### Calculated minimum direct gaps of crystals that contain bromine

The minimum direct gaps given here for 8 crystals that contain bromine were calculated, with LDA as the method and Elk as the code. The crystal structures were relaxed beforehand with r2SCAN+D3(BJ), a different method from the one used for these values. The mean atomic mass is not a result of the calculations. It follows directly from the formula.

```
crystal         mean atomic mass (u)  minimum direct gap (eV)
SnPbBr6 (P312)                   101                    1.671
ZrBr4 (P2/c)                      82                    2.724
SnBr4 (P-43m)                     88                    1.721
HBr (Cmc2_1)                      40                    4.250
HBr (I4mm)                        40                    3.806
HgBr (I4/mmm)                    140                    2.435
ZrPbBr6 (P312)                    97                    2.575
HgBr2 (Cmc2_1)                   120                    2.072
```

- The largest minimum direct gap belongs to HBr (Cmc2_1), at 4.250 eV. The smallest belongs to SnPbBr6, at 1.671 eV.
- As a rule, the minimum direct gap tends to be smaller where the mean atomic mass is higher.
- An example that does not fit is HgBr, whose mean atomic mass (140 u) is higher than that of SnPbBr6 (101 u), although its minimum direct gap (2.435 eV) is larger than that of SnPbBr6 (1.671 eV).